**Calculated estimated Vickers hardness and Poisson's ratio of crystals that contain carbon**

The table lists estimated Vickers hardness and Poisson's ratio for 9 crystals that contain carbon, calculated with r2SCAN in the unnamed code.

| crystal | estimated Vickers hardness (GPa) | Poisson's ratio |
|---|---|---|
| SiC4 (R-3m) | 43 | 0.142 |
| Si7SnC8 (F-43m) | 27 | 0.174 |
| GeC (wurtzite) | 25 | 0.165 |
| GeC (zinc blende) | 24 | 0.167 |
| SiSn3C4 (P-43m) | 16 | 0.219 |
| Si2Ge3C (I-4m2) | 11 | 0.206 |
| Si7Ge4C (Cm) | 10 | 0.216 |
| Ge7C (P-43m) | 9 | 0.211 |
| Ge7C (Pmn2_1) | 9 | 0.212 |

- The Poisson's ratio ranges from 0.142 for SiC4 to 0.219 for SiSn3C4.
- A higher Poisson's ratio mostly comes with a lower estimated Vickers hardness.
- Not every pair follows the rule. The Poisson's ratio of SiSn3C4 is higher than that of Ge7C (P-43m), 0.219 against 0.211, yet its estimated Vickers hardness, 16 GPa, is higher than that of Ge7C (P-43m), 9 GPa.